This table gives calculated values of the minimum direct gaps for 7 crystals of space group Fd-3m that contain oxygen. The calculations were carried out with PBEsol in SIESTA. The crystal structures were relaxed beforehand with a different method, PBE. The column for mean atomic mass comes from the chemical formula alone and not from the calculations.

\begin{tabular}{lrr}
\hline
crystal & minimum direct gap (eV) & mean atomic mass (u) \\
\hline
CO2 & 3.97 & 15 \\
SiO2 & 5.80 & 20 \\
GeO2 & 2.28 & 35 \\
SnO2 & 1.04 & 50 \\
Ta2Ge2O7 & 2.28 & 56 \\
Ta2Sn2O7 & 1.59 & 65 \\
Ta2Pb2O7 & 1.63 & 81 \\
\hline
\end{tabular}

The minimum direct gap ranges from 1.04 eV for SnO2 to 5.80 eV for SiO2. In general, the mean atomic mass is lower where the minimum direct gap is larger, with some exceptions. The comparison of Ta2Pb2O7 with SnO2 runs against this pattern. Although Ta2Pb2O7 has a larger minimum direct gap (1.63 eV versus 1.04 eV), its mean atomic mass of 81 u is higher than that of SnO2 (50 u). Of the crystals listed, 3 contain tantalum. Their mean minimum direct gap is 1.83 eV, while the mean for all others is 3.27 eV. The minimum direct gap does not change in one direction along the series CO2 3.97 eV, SiO2 5.80 eV, GeO2 2.28 eV, SnO2 1.04 eV, even though only one element is replaced by the next one down its group.